With AM05 in SIESTA 5.4.2, the maximum atomic spin moments were calculated for 8 crystals that contain nitrogen. The table collects the results. Of the listed quantities, only the mean atomic mass is not a calculated result, since the formula fixes it. Some of these crystals exist only on paper. The calculations do not tell whether all of them can be made.

```
crystal            mean atomic mass (u)  max. spin moment of an atom (μB)
HfTi2VN4 (P2/m)                      48                             0.163
Co2NCl (P3m1)                        42                             1.533
NaTiBrN (R3m)                        41                             0.834
Mn2NCl (P3m1)                        40                             2.944
SrRuNO2 (P4/mmm)                     47                             0.001
ZrTi2TaVN5 (Imm2)                    49                             0.000
GaCo3N (Pm-3m)                       52                             0.716
CrMoN2 (P4/mmm)                      44                             2.208
```

Of all entries, Mn2NCl has the largest maximum atomic spin moment (2.944 μB) and ZrTi2TaVN5 the smallest (0.000 μB). As a tendency, maximum atomic spin moment drops as mean atomic mass grows. Entries with a higher mean atomic mass generally show a smaller maximum atomic spin moment. For GaCo3N and SrRuNO2 the tendency is reversed: mean atomic mass 52 u against 47 u, maximum atomic spin moment 0.716 μB against 0.001 μB, so GaCo3N has the higher mean atomic mass but the larger maximum atomic spin moment. For the crystals that contain titanium, 3 in number, the mean maximum atomic spin moment is 0.332 μB. The rest come to 1.480 μB.